## Crystals that contain bromine: effective electron mass, static permittivity and refractive index

This entry collects effective electron mass, static permittivity and refractive index for 14 crystals that contain bromine. None of the values is measured: I calculated all of them in VASP with PBEsol.

```
crystal   structure  electron mass (mₑ)  static relative permittivity  long-wavelength refractive index
Rb4IBr3       Pm-3m               0.359                             6                              1.63
CaBrCl         P2/m               0.642                             7                              1.75
K2BrCl         C2/m               0.400                             5                              1.58
CsBr      CsCl type               0.296                             8                              1.78
Mg4AsBr5      P-62m               0.239                            11                              2.00
Cs2BrCl     Heusler               0.315                             9                              1.75
Cs3RbBr4      Im-3m               0.325                             9                              1.77
Rb3BrCl2      P-3m1               0.397                             5                              1.57
CsZnBr3    P6_3/mmc               0.304                            11                              1.91
Na3AgBr4      Pm-3m               0.254                            10                              1.95
Li3AgBr4      Pm-3m               0.250                            17                              2.07
Cs2BrCl        R-3m               0.381                             6                              1.61
K2BrCl         R-3m               0.400                             5                              1.58
Cs4I3Br       Im-3m               0.285                            10                              1.85
```

On the whole, the refractive index is lower where the effective electron mass is larger. The tendency does not hold for CaBrCl and Rb3BrCl2: with 0.642 mₑ the effective electron mass of CaBrCl is larger than the 0.397 mₑ of Rb3BrCl2, while the refractive index of CaBrCl, 1.75, is higher than that of Rb3BrCl2, 1.57. I find the largest effective electron mass for CaBrCl and the smallest for Mg4AsBr5, at 0.642 mₑ and 0.239 mₑ respectively.